Calculated density, mean nearest-neighbour distance and density of states near the Fermi level of crystals of three elements

In this section we turn to 6 crystals of three elements, whose density, mean nearest-neighbour distance and density of states near the Fermi level were calculated with r2SCAN+D3(BJ) using the unnamed code and are set out in the table below. Of the quantities in the table, only the mean atomic mass is not a calculated result, being given by the formula of each crystal.

```json
[
  {"crystal": "BaTiSe3 (P4mm)", "density (g/cm³)": 5.47, "mean atomic mass (u)": 84.42, "mean nearest-neighbour distance (Å)": 2.6543, "DOS within 0.2 eV of the Fermi level (states/eV per atom)": 0.14},
  {"crystal": "TaMoN2 (P-6m2)", "density (g/cm³)": 12.23, "mean atomic mass (u)": 76.23, "mean nearest-neighbour distance (Å)": 2.1962, "DOS within 0.2 eV of the Fermi level (states/eV per atom)": 0.45},
  {"crystal": "NbMoN2 (P-6m2)", "density (g/cm³)": 8.69, "mean atomic mass (u)": 54.22, "mean nearest-neighbour distance (Å)": 2.1877, "DOS within 0.2 eV of the Fermi level (states/eV per atom)": 0.45},
  {"crystal": "WMoN2 (P-6m2)", "density (g/cm³)": 12.70, "mean atomic mass (u)": 76.95, "mean nearest-neighbour distance (Å)": 2.1629, "DOS within 0.2 eV of the Fermi level (states/eV per atom)": 0.51},
  {"crystal": "VMoN2 (P-6m2)", "density (g/cm³)": 7.89, "mean atomic mass (u)": 43.73, "mean nearest-neighbour distance (Å)": 2.0948, "DOS within 0.2 eV of the Fermi level (states/eV per atom)": 0.46},
  {"crystal": "Li2NbF6 (P-31m)", "density (g/cm³)": 3.87, "mean atomic mass (u)": 24.53, "mean nearest-neighbour distance (Å)": 1.9856, "DOS within 0.2 eV of the Fermi level (states/eV per atom)": 1.47}
]
```

Of the crystals listed, Li2NbF6 has the highest density of states near the Fermi level, 1.47 states/eV per atom, and BaTiSe3 the lowest, at 0.14 states/eV per atom. Comparing the density of states near the Fermi level with the mean nearest-neighbour distance, one finds that a higher density of states near the Fermi level goes with a smaller mean nearest-neighbour distance in most of the table. The tendency does not hold everywhere. Compared with VMoN2, WMoN2 has the higher density of states near the Fermi level (0.51 states/eV per atom against 0.46 states/eV per atom) but a mean nearest-neighbour distance that is larger, 2.1629 Å against 2.0948 Å.